We report calculated mean nearest-neighbour distance, formation energy and density for 8 crystals that contain niobium. Calculations used PBE in GPAW 26.7.0.

\begin{tabular}{lrrrr}
\hline
crystal & structure & mean nearest-neighbour distance (Å) & formation energy (eV/atom) & density (g/cm³) \\
\hline
NbVMo2O10 & P4mm & 1.75 & -2.20 & 4.002 \\
NbGeAsO6 & P312 & 1.95 & -1.62 & 4.940 \\
Ta3NbC4 & Cmmm & 2.23 & -0.65 & 12.651 \\
NbMnB & P-62m & 2.29 & -0.61 & 7.878 \\
TiTaNb2C2 & P3m1 & 2.18 & -0.60 & 8.778 \\
Ta3NbGe2Se2 & C2 & 2.62 & -0.38 & 10.980 \\
NbAl12 & Im-3 & 2.78 & -0.08 & 3.071 \\
TaNbW2 & C2/c & 2.79 & -0.06 & 15.714 \\
\hline
\end{tabular}

In most cases the mean nearest-neighbour distance is larger where the formation energy is higher. For TiTaNb2C2 and Ta3NbC4 the trend does not hold: TiTaNb2C2 has the higher formation energy (-0.60 eV/atom, -0.65 eV/atom for Ta3NbC4), and its mean nearest-neighbour distance of 2.18 Å is smaller than the 2.23 Å of Ta3NbC4. The formation energy of TaNbW2, -0.06 eV/atom, is the maximum of the set. The minimum, -2.20 eV/atom, belongs to NbVMo2O10.